Carbon-doped crystals, computed distance to the site's neighbours and substitution energy

Below are distance to the site's neighbours and substitution energy of 6 carbon-doped crystals. The values come from PET-OMat-S calculations run in UPET 0.3.1.

```
crystal	crystal structure	defect	mean distance to neighbours (Å)	substitution energy (eV)
ZnS	R3m	C-doped, cell of 40 atoms	2.0351	5.7
Ge3N4	P31c	C-doped, cell of 28 atoms	1.9073	2.3
SiGe7	Amm2	C-doped, cell of 32 atoms	2.1069	2.2
GaAlP2	Pmc2_1	C-doped, cell of 32 atoms	2.0259	2.1
Co	fcc	C-doped, cell of 27 atoms	2.5607	2.1
Al4AsP3	Amm2	C-doped, −1.2% biaxial strain in the (001) plane, cell of 32 atoms	1.9985	1.4
```

In this set, distance to the site's neighbours does not follow substitution energy in any clear way. Distance to the site's neighbours is largest for C-doped Co, at 2.5607 Å, and smallest for C-doped Ge3N4, at 1.9073 Å.

Neutral defects only. Each energy assumes atoms are exchanged with the pure elements.